The table lists the mean nearest-neighbour distance, density and minimum direct gap of 17 crystals that contain calcium, calculated with PBE+D4 in CP2K. Unlike the other columns, the mean atomic mass is taken from the formula.

| crystal | structure | mean nearest-neighbour distance (Å) | mean atomic mass (u) | density (g/cm³) | minimum direct gap (eV) |
|---|---|---|---|---|---|
| CaCd2P2 | P-3m1 | 2.69 | 65 | 4.89 | 0.868 |
| CaCdI4 | P2/m | 3.04 | 110 | 4.87 | 2.367 |
| CaCdF4 | R-3m | 2.38 | 38 | 4.57 | 4.575 |
| CaCdBr4 | P2/m | 2.83 | 79 | 4.28 | 2.988 |
| Ca4Sb2O | I4/mmm | 2.68 | 60 | 3.91 | 1.182 |
| CaCdAsI | Pmm2 | 2.76 | 89 | 3.89 | 1.427 |
| Ca3SbN | Pm-3m | 2.62 | 51 | 3.73 | 0.338 |
| NaCaIn3P4 | P-43m | 2.66 | 59 | 3.71 | 0.591 |
| CaMg2As2 | P-3m1 | 2.73 | 48 | 3.39 | 1.531 |
| CaF2 | Pnma | 2.34 | 26 | 3.35 | 7.503 |
| CaCdCl4 | P2/m | 2.68 | 49 | 3.12 | 3.724 |
| CaF2 | P4/mmm | 2.41 | 26 | 3.05 | 5.597 |
| CaF2 | Pmc2_1 | 2.29 | 26 | 2.94 | 6.541 |
| CaF2 | rutile | 2.28 | 26 | 2.62 | 6.687 |
| CaCl2 | fluorite | 2.90 | 37 | 2.45 | 4.851 |
| Rb2CaH2Cl2 | P4/mmm | 2.70 | 41 | 2.25 | 3.773 |
| CaSO4 | F-43m | 1.61 | 23 | 1.44 | 5.092 |

CaCdI4 has the largest mean nearest-neighbour distance in the table, 3.04 Å, and CaSO4 the smallest mean nearest-neighbour distance, 1.61 Å. Crystals with a larger mean nearest-neighbour distance mostly have a higher mean atomic mass as well. Not all crystals follow this. CaCl2 has a larger mean nearest-neighbour distance than Ca4Sb2O (2.90 Å against 2.68 Å) but a lower mean atomic mass (37 u against 60 u). Down the group, the mean nearest-neighbour distance rises step by step: CaCdCl4 2.68 Å, CaCdBr4 2.83 Å, CaCdI4 3.04 Å. Compare CaCdAsI and CaMg2As2: nearly equal mean nearest-neighbour distance (2.76 Å, 2.73 Å), clearly different mean atomic mass (89 u, 48 u).